**Computed electron–phonon coupling constant and volume per atom for crystals that contain nitrogen**

For 9 crystals that contain nitrogen, the electron–phonon coupling constant and volume per atom were calculated with PBEsol using ABINIT 10.8.3, and the results are collected in the table below. Unlike the other columns, the mean atomic mass is not calculated but is determined by the formula alone.

| crystal | electron–phonon coupling λ | mean atomic mass (u) | volume per atom (Å³) |
|---|---|---|---|
| TiMoN2 (P-6m2) | 0.800 | 43.0 | 9.65 |
| TiNbN2 (P-6m2) | 0.421 | 42.2 | 10.10 |
| NbN (NiAs type) | 0.180 | 53.5 | 10.45 |
| HfTaN2 (P-6m2) | 0.434 | 96.9 | 10.85 |
| HfNbN2 (P-6m2) | 0.452 | 74.9 | 10.89 |
| ZrNbN2 (P-6m2) | 0.438 | 53.0 | 11.06 |
| ZrN (rock salt) | 0.636 | 52.6 | 11.80 |
| Hf2N (CdI2 type) | 0.637 | 123.7 | 15.21 |
| Sc3InN (Pm-3m) | 0.157 | 52.7 | 17.23 |

No clear connection between the volume per atom and the electron–phonon coupling constant can be discerned in these data.